### Density of states near the Fermi level and Fermi velocity calculated for crystals that contain niobium

For 8 crystals that contain niobium, we calculated the density of states near the Fermi level and Fermi velocity with LDA, using GPAW 26.7.0. The results are collected in the table below. The crystal structures had been relaxed with r2SCAN before these calculations. The mean atomic mass in the table is not a result of the calculations but follows directly from the formula.

| crystal | DOS within 0.2 eV of the Fermi level (states/eV per atom) | mean Fermi velocity (×10⁵ m/s) | mean atomic mass (u) |
|---|---|---|---|
| TiNbSiC (R3m) | 0.620 | 4.05 | 45 |
| NbS (NiAs type) | 0.688 | 5.06 | 62 |
| NbAlRu2 (P4/mmm) | 0.332 | 4.31 | 81 |
| TaNbAsP (Imm2) | 0.150 | 3.44 | 95 |
| TaNb (Cmmm) | 1.460 | 5.23 | 137 |
| NbW (Cmmm) | 0.638 | 7.40 | 138 |
| HfNbRe2 (C2/m) | 0.551 | 5.97 | 161 |
| TaNbRe2 (C2/m) | 0.584 | 6.13 | 162 |

The values of the Fermi velocity span a range between TaNbAsP, at 3.44 ×10⁵ m/s, and NbW, at 7.40 ×10⁵ m/s. Crystals with a higher mean atomic mass tend to have a higher Fermi velocity as well, although the trend is not strict. Compared with NbS, TaNbAsP has a higher mean atomic mass (95 u versus 62 u) but a Fermi velocity that is lower (3.44 ×10⁵ m/s versus 5.06 ×10⁵ m/s), contrary to the general tendency. TaNb and NbW have nearly the same mean atomic mass, 137 u and 138 u, but clearly different Fermi velocities, 5.23 ×10⁵ m/s and 7.40 ×10⁵ m/s.